### Computed change in volume per atom, distance to the site's neighbours and gap between filled and empty levels for point defects in crystals that contain oxygen

Calculations with rVV10 in the unnamed code have now been completed for 9 point defects in crystals that contain oxygen, and the table presents the resulting change in volume per atom, distance to the site's neighbours and gap between filled and empty levels.

| crystal | crystal structure | defect | change in volume (%) | mean distance to neighbours (Å) | gap between filled and empty levels (eV) |
|---|---|---|---|---|---|
| SrBi2O4 | C2/m | 6.25% S | 7.66 | 2.51 | 2.27 |
| HgO | Pnma | Br-doped, cell of 32 atoms | 6.87 | 2.74 | 0.00 |
| LiAlO2 | P4_12_12 | Zn-doped, cell of 32 atoms | 3.39 | 2.14 | 0.00 |
| WMo3O12 | Pm | 8.33% N | 0.81 | 1.85 | 0.00 |
| MoO3 | P2_1/m | 16.7% F | 0.48 | 2.02 | 0.00 |
| CoH2O2 | C2/m | Fe-doped, cell of 50 atoms | 0.25 | 2.13 | 0.15 |
| CrO3 | Ama2 | F-doped, cell of 32 atoms | 0.04 | 1.89 | 0.16 |
| CuSiO3 | Pmma | 25% Al | -0.99 | 1.77 | 0.00 |
| BiSbAs2O8 | Pm | Si-doped, cell of 36 atoms | -1.92 | 1.65 | 0.00 |

Where the change in volume per atom is larger, the distance to the site's neighbours is usually larger too. WMo3O12 with 8.33% N and Fe-doped CoH2O2 form an exception: the larger change in volume per atom belongs to WMo3O12 with 8.33% N (0.81 %, compared with 0.25 %), whereas its distance to the site's neighbours (1.85 Å) is smaller than that of Fe-doped CoH2O2 (2.13 Å).